# Surface energy and mean nearest-neighbour distance of films with (11-20) faces

For 9 films with (11-20) faces, the surface energy and mean nearest-neighbour distance were calculated with PET-OMat-S using UPET, and the results are collected in the table below.

```
crystal,crystal structure,film,surface energy (J/m²),mean nearest-neighbour distance (Å)
ZnCdTe2(11-20),R3m,9.0 Å,0.18,2.69
Y2AlInN4(11-20),P3m1,3.6 Å,0.96,2.01
WSi2(11-20),P6_422,10.0 Å,1.90,2.54
CdTe(11-20),wurtzite,7.0 Å,0.18,2.81
NiAuSn2(11-20),P-3m1,6.3 Å,0.80,2.60
GaInSb2(11-20),P3m1,8.9 Å,0.32,2.73
Bi2TeSe(11-20),R-3m,9.4 Å,0.22,2.91
MgCd3Te4(11-20),R3m,6.9 Å,0.24,2.80
CoRh(11-20),WC type,5.3 Å,2.40,2.49
```

Bi2TeSe(11-20) has the largest mean nearest-neighbour distance in the table, at 2.91 Å, whereas the smallest mean nearest-neighbour distance belongs to Y2AlInN4(11-20), at 2.01 Å. If the crystals are compared in pairs, the one with the larger mean nearest-neighbour distance usually has the lower surface energy. Compare MgCd3Te4(11-20) with ZnCdTe2(11-20): MgCd3Te4(11-20) has the larger mean nearest-neighbour distance (2.80 Å against 2.69 Å) but the higher surface energy (0.24 J/m² against 0.18 J/m²).